### Table of electron affinity, ionisation energy and minimum direct gap for films that contain silicon

The table contains 12 films that contain silicon together with their electron affinity, ionisation energy and minimum direct gap, which were calculated with PBE+D3(BJ) in GPAW. The atomic positions and cell shapes came from an earlier relaxation with PBEsol.

| crystal | crystal structure | film | electron affinity (eV) | ionisation energy (eV) | minimum direct gap (eV) |
|---|---|---|---|---|---|
| K2SiF6(110) | Fm-3m | 11.5 Å | 1.407 | 8.297 | 6.9 |
| SiGe2Sn(11-20) | R3m | 6.2 Å, H-capped | 3.208 | 4.591 | 1.5 |
| Mg2Si(110) | antifluorite | 4.5 Å | 3.218 | 3.739 | 0.5 |
| ZnSiN2(100) | Pna2_1 | 10.5 Å | 3.460 | 5.532 | 2.1 |
| Si15Sb2N18(0001) | – | 7 Å, Sb at the surface | 3.691 | 5.221 | 1.6 |
| Si3N4(0001) | – | 7 Å, N at the surface | 3.820 | 5.770 | 2.0 |
| Si15As2N18(0001) | – | 7 Å, As at the surface | 4.144 | 5.328 | 1.3 |
| Si2Ge3C(11-20) | P3m1 | 3.7 Å | 4.243 | 4.695 | 0.7 |
| SiO2(0001) | P3_221 | 5.4 Å | 4.255 | 7.996 | 3.8 |
| Si15P2N18(0001) | – | 7 Å, P at the surface | 4.296 | 5.804 | 1.8 |
| Si2GeN4(010) | P2_1/m | 4.4 Å | 5.168 | 5.895 | 0.8 |
| SiCO4(110) | C222_1 | 13.3 Å | 5.273 | 8.142 | 2.9 |

I found that a higher ionisation energy usually went together with a larger minimum direct gap. An exception to this was Si2GeN4(010): its ionisation energy (5.895 eV) was higher than that of ZnSiN2(100) (5.532 eV), but its minimum direct gap (0.8 eV) was smaller than that of ZnSiN2(100) (2.1 eV).